The following table holds calculated Poisson's ratio, density and Young's modulus for 8 crystals of space group Pm that contain sulfur. The calculations used MACE-MPA-0+D3(BJ) and were run in MACE.

```
crystal        Poisson's ratio  density (g/cm³)  Young's modulus (GPa)
Sb8SeS11                  0.28              4.8                  38.28
Zn4CdHgS6                 0.35              5.0                  62.37
Bi4Sb4Te5SeS6             0.29              6.6                  44.22
W3MoTe2Se2S4              0.24              8.2                  91.29
Mo4Te6SeS                 0.28              7.5                  59.51
Ba2C2S2IN2Cl              0.36              3.5                  26.00
AlInSeS                   0.26              4.1                  45.88
Bi2Sb2TeSe2S3             0.30              6.4                  43.04
```

Crystals with a higher density tend to have a higher Young's modulus as well, though not without exception. Bi4Sb4Te5SeS6 and Zn4CdHgS6 go against this tendency: Bi4Sb4Te5SeS6 has the higher density of the two (6.6 g/cm³ against 5.0 g/cm³), yet its Young's modulus, 44.22 GPa, is lower than that of Zn4CdHgS6, 62.37 GPa. Taking the 4 crystals that contain tellurium as a group, their mean density is 7.2 g/cm³, against 4.3 g/cm³ for all others.